## Band gaps in a set of crystals of space group I-4m2 that contain selenium

The table lists 8 crystals of space group I-4m2 that contain selenium with their band gaps, calculated with TPSS in VASP. Before these calculations, the crystal structures had been relaxed with r2SCAN. Only the mean atomic mass is taken from the formula. The other values are calculated.

| crystal | band gap (eV) | mean atomic mass (u) |
|---|---|---|
| Mg3Se2S | 3.04 | 43.8 |
| Zn3Se2S | 1.70 | 64.4 |
| Cd5Te4Se | 0.78 | 115.1 |
| Sc2GeTe2Se2 | 0.16 | 82.2 |
| SnAs2Se4 | 0.00 | 83.5 |
| GeBi2Te2Se2 | 0.00 | 129.1 |
| Hg5Te4Se | 0.00 | 159.2 |
| GeSb2Te2Se2 | 0.00 | 104.2 |

Crystals with a higher mean atomic mass mostly have a smaller band gap. The tendency does not hold for Cd5Te4Se and SnAs2Se4. Although Cd5Te4Se has the higher mean atomic mass, 115.1 u compared with 83.5 u, its band gap of 0.78 eV is larger than the 0.00 eV of SnAs2Se4. A mean band gap of 0.19 eV holds for the 5 crystals that contain tellurium, against 1.58 eV for the rest.